For 7 crystals of the CsCl type, the table gives the net spin moment per atom and Fermi velocity as calculated with r2SCAN using VASP 6.6.1. The geometries used here had been relaxed with PBE. Mean atomic masses come from the chemical formulas, not from the calculations.

| crystal | mean atomic mass (u) | net moment per atom (μB) | mean Fermi velocity (×10⁵ m/s) |
|---|---|---|---|
| FeRu | 78.5 | 1.96 | 3.232 |
| CoGe | 65.8 | 0.45 | 7.726 |
| EuCu | 107.8 | 3.66 | 3.443 |
| TiCu | 55.7 | 0.49 | 3.758 |
| GdCu | 110.4 | 3.63 | 4.862 |
| CoRh | 80.9 | 1.65 | 5.237 |
| EuMg | 88.1 | 3.62 | 2.655 |

A higher mean atomic mass mostly goes with a larger net spin moment per atom. One exception is CoGe. It has a higher mean atomic mass than TiCu, 65.8 u against 55.7 u, but a smaller net spin moment per atom, 0.45 μB against 0.49 μB. EuCu has the largest net spin moment per atom in the table (3.66 μB). The smallest belongs to CoGe (0.45 μB).